We calculated the maximum atomic spin moment and formation energy for 9 crystals of space group P2 using PBEsol in VASP 6.6.1, and the results are gathered in the table. The mean atomic mass in the table is taken from the formula, not from the calculations.

| crystal | mean atomic mass (u) | max. spin moment of an atom (μB) | formation energy (eV/atom) |
|---|---|---|---|
| NdYTa2O8 | 60.25 | 2.805 | -3.3178 |
| MgMnW2O8 | 47.91 | 4.282 | -2.2623 |
| Mn3FeNi7Pt5 | 100.43 | 3.420 | -0.1975 |
| CrMoBi4 | 163.98 | 3.069 | 0.4094 |
| MnFe3Ni7Pt5 | 100.55 | 3.450 | -0.1642 |
| FeNiW2O8 | 50.85 | 3.671 | -1.7796 |
| HfMn3Fe3Ge6 | 72.82 | 1.880 | -0.3472 |
| CoCu2Ag | 73.47 | 1.570 | 0.2527 |
| HfMn3Fe3Si6 | 52.26 | 1.544 | -0.5912 |

At 0.4094 eV/atom, CrMoBi4 tops the table in formation energy, while NdYTa2O8 sits at the bottom with -3.3178 eV/atom. Looking down the table, you will see that a higher formation energy mostly comes with a higher mean atomic mass, although not in every case. Compare NdYTa2O8 with FeNiW2O8. The mean atomic mass is 60.25 u for NdYTa2O8 and 50.85 u for FeNiW2O8, so NdYTa2O8 has the higher mean atomic mass. Even so, its formation energy is lower: -3.3178 eV/atom against -1.7796 eV/atom. For the 3 entries that contain oxygen, the formation energy averages -2.4532 eV/atom. For all other entries the average is -0.1063 eV/atom. A word of caution: whether all of these crystals can be made is not something these calculations show. Some of them have never left the paper.